Here we look at 12 crystals of the Cu3Au type. For each one, the table gives the elastic constant C11, formation energy and shear modulus, calculated with LDA using GPAW 26.7.0.

```
crystal,C11 (GPa),formation energy (eV/atom),shear modulus (GPa)
AgMo3,322.74,0.3513,103.9
TaHg3,194.03,0.2373,51.7
Pd3Ru,346.21,0.1989,104.1
Zn3Sn,112.26,0.1618,6.8
Ni3Ru,380.75,0.1466,117.3
Cd3Ni,141.50,0.0488,34.6
VRh3,480.67,-0.3940,183.3
Al3Rh,224.34,-0.4881,51.9
Pd3Sn,265.86,-0.5373,70.5
TiRh3,411.67,-0.6499,150.7
LaPd3,206.53,-0.7799,55.2
YPd3,222.46,-0.8920,66.0
```

- Crystals with a higher elastic constant C11 mostly have a higher shear modulus as well.
- Al3Rh and LaPd3 go against this. With 224.34 GPa, Al3Rh has the higher elastic constant C11 (for LaPd3 it is 206.53 GPa), but the shear modulus of Al3Rh, 51.9 GPa, is lower than that of LaPd3, 55.2 GPa.
- On average, the shear modulus is 128.6 GPa for the 3 crystals that contain rhodium and 67.8 GPa for the remaining ones.
- Of all the crystals in the table, VRh3 has the highest shear modulus, 183.3 GPa, and Zn3Sn has the lowest, 6.8 GPa.